Computed maximum atomic spin moment and maximum gap near the Fermi level of point defects in crystals that contain silicon

For 8 point defects in crystals that contain silicon, the table gives the maximum atomic spin moment and maximum gap near the Fermi level as calculated with HSE06@PBE. The calculations were run in GPAW. The structures used here come from an earlier relaxation with LDA, not with the method used for these values.

| crystal | crystal structure | defect | max. spin moment of an atom (μB) | max. gap near the Fermi level (eV) |
|---|---|---|---|---|
| TaAlSi2O8 | I-4m2 | Si vacancy (site 2 of 2), cell of 23 atoms | 0.646 | 2.83 |
| SiO2 | P3_221 | Si vacancy, cell of 26 atoms | 0.578 | 4.17 |
| Si2CO6 | C2 | 16.7% N | 0.288 | 4.45 |
| Si3SnO8 | Cmmm | 12.5% N | 0.269 | 3.02 |
| Si3N4 | P31c | C-doped, cell of 28 atoms | 0.229 | 3.20 |
| Mg2SiSnN4 | I-4 | N interstitial, cell of 33 atoms | 0.203 | 2.17 |
| Si9Ge3N16 | P1 | N vacancy (site 8 of 16), cell of 27 atoms | 0.163 | 2.33 |
| SiGeN2O | Cm | N vacancy (next to 2 Ge and 1 Si), cell of 29 atoms | 0.119 | 1.93 |

The smallest maximum atomic spin moment belongs to the N vacancy in SiGeN2O, at 0.119 μB. The largest belongs to the Si vacancy in TaAlSi2O8, at 0.646 μB. There is a general tendency for the maximum atomic spin moment and the maximum gap near the Fermi level to rise together, though not in every case.

Compare the Si vacancy in TaAlSi2O8 and Si2CO6 with 16.7% N: the maximum atomic spin moment is larger for the Si vacancy in TaAlSi2O8 (0.646 μB, against 0.288 μB), but the maximum gap near the Fermi level is smaller (2.83 eV, against 4.45 eV). Taking the 4 crystals that contain nitrogen on their own, their maximum atomic spin moment averages 0.178 μB, against 0.445 μB for the rest.